## Table of mean nearest-neighbour distance, density and basal-plane lattice thermal conductivity at 300 K for a set of crystals of space group P3m1

For this screening we calculated the mean nearest-neighbour distance, density and basal-plane lattice thermal conductivity at 300 K of 11 crystals of space group P3m1 using PET-OMat-S as implemented in UPET, and the results are collected in the table.

\begin{tabular}{lrrr}
\hline
crystal & mean nearest-neighbour distance (Å) & density (g/cm³) & basal-plane lattice thermal conductivity at 300 K (W/(m K)) \\
\hline
ZnCd5Te6 & 2.8193 & 5.47 & 3.48 \\
ZnCd5Se6 & 2.6347 & 5.28 & 4.47 \\
BaMg2AsP & 2.7945 & 3.65 & 4.51 \\
Cd3Se2S & 2.6327 & 5.10 & 6.19 \\
ZnCd5S6 & 2.5148 & 4.51 & 7.47 \\
MgZn3Te4 & 2.6922 & 4.93 & 9.94 \\
ZnCdSeS & 2.4440 & 4.82 & 10.00 \\
Al3GaSb4 & 2.6942 & 4.38 & 23.57 \\
Al4Sb3As & 2.6147 & 3.99 & 25.61 \\
Sc2InN3 & 2.1225 & 4.52 & 58.61 \\
B3BiAs2 & 2.1189 & 6.65 & 143.59 \\
\hline
\end{tabular}

The highest basal-plane lattice thermal conductivity at 300 K belongs to B3BiAs2 and the lowest basal-plane lattice thermal conductivity at 300 K to ZnCd5Te6, with 143.59 W/(m K) and 3.48 W/(m K) respectively. On the whole, the mean nearest-neighbour distance and the basal-plane lattice thermal conductivity at 300 K run against each other: where the mean nearest-neighbour distance is larger, the basal-plane lattice thermal conductivity at 300 K tends to be lower. Not every crystal fits, though. Al3GaSb4 has a mean nearest-neighbour distance of 2.6942 Å against 2.6327 Å for Cd3Se2S, but its basal-plane lattice thermal conductivity at 300 K, at 23.57 W/(m K), is higher than the 6.19 W/(m K) of Cd3Se2S. Take Sc2InN3 and B3BiAs2. Their mean nearest-neighbour distance is almost the same, 2.1225 Å and 2.1189 Å, but the basal-plane lattice thermal conductivity at 300 K comes out clearly different, 58.61 W/(m K) and 143.59 W/(m K).